### The formation energy, band gap and volume per atom of crystals that contain potassium

Using VASP and LAK, we obtained the formation energy, band gap and volume per atom of 12 crystals that contain potassium, listed in the table that follows. The mean atomic mass listed alongside is simply derived from each formula.

```
crystal           formation energy (eV/atom)  band gap (eV)  volume per atom (Å³)  mean atomic mass (u)
KBeSb (P6_3/mmc)                      -0.296            1.2                 28.43                 56.62
KTeCN (Pbcm)                          -0.326            3.2                 26.03                 48.18
CsKSn2P2 (P3m1)                       -0.417            1.0                 32.88                 78.56
KCSN (Pbcm)                           -0.641            4.6                 20.39                 24.29
KPt2Se3 (R-3m)                        -0.796            1.1                 26.40                111.03
KBrO3 (R3m)                           -0.803            4.1                 16.64                 33.40
K2Ca2BiAs (P4mm)                      -0.820            1.3                 37.47                 73.71
K2Ca2SbAs (P4mm)                      -0.903            2.0                 36.45                 59.17
K3SbS4 (I-43m)                        -1.130            2.8                 28.95                 45.91
K2PbBr6 (P4/mnc)                      -1.373            0.9                 33.85                 84.98
K2BaGeO4 (I-4)                        -2.186            3.2                 20.40                 44.02
KScHf2O6 (I-42m)                      -3.490            3.6                 12.76                 53.70
```

At the top end of the band gap values sits KCSN with 4.6 eV. At the bottom end is K2PbBr6 with 0.9 eV. The band gap and the mean atomic mass largely run against each other here: a larger band gap usually comes with a lower mean atomic mass. One departure concerns KScHf2O6 and K3SbS4. With 3.6 eV, KScHf2O6 has a larger band gap than K3SbS4 with 2.8 eV, but its mean atomic mass is higher: 53.70 u compared with 45.91 u. Splitting the table, we find a mean band gap of 3.6 eV for the 3 crystals that contain oxygen and of 2.0 eV for all others.